Crystals that contain iron: net spin moment per atom and density of states near the Fermi level

For 12 crystals that contain iron, the table gives the net spin moment per atom and density of states near the Fermi level as obtained from r2SCAN calculations carried out with the unnamed code. The crystal structures used here had been relaxed beforehand with LDA.

\begin{tabular}{lrrr}
\hline
crystal & structure & net moment per atom (μB) & DOS within 0.2 eV of the Fermi level (states/eV per atom) \\
\hline
FeNi & CsCl type & 1.84 & 1.20 \\
Fe3CoNiPt & P3m1 & 1.83 & 0.59 \\
Fe2SeO & I-4m2 & 1.78 & 0.64 \\
FePt & CsCl type & 1.77 & 1.03 \\
FeCo2Pt & C2/m & 1.71 & 0.82 \\
Mn2FeCo & Pmmm & 1.71 & 0.49 \\
Fe3NiPdPt & P3m1 & 1.71 & 0.61 \\
Fe2Co3Ni3 & P-4m2 & 1.58 & 0.59 \\
FeCo5Pd2 & P3m1 & 1.54 & 0.84 \\
Fe3CoB2 & Fmm2 & 1.31 & 0.57 \\
BiFeO3 & R3c & 0.84 & 0.38 \\
Mn2FeCoB4 & Pm & 0.68 & 0.40 \\
\hline
\end{tabular}

Crystals with a larger net spin moment per atom tend to have a higher density of states near the Fermi level as well, although the trend is not without exceptions. Fe3CoNiPt and FeCo5Pd2 go against this trend. Fe3CoNiPt has the larger net spin moment per atom of the two (1.83 μB against 1.54 μB), yet its density of states near the Fermi level, 0.59 states/eV per atom, is lower than that of FeCo5Pd2, 0.84 states/eV per atom.

FeNi and Fe3CoNiPt have nearly the same net spin moment per atom (1.84 μB and 1.83 μB), but clearly different values of density of states near the Fermi level, 1.20 states/eV per atom and 0.59 states/eV per atom. Averaged over the 4 crystals that contain platinum, the net spin moment per atom is 1.75 μB. For the remaining crystals the mean is 1.41 μB.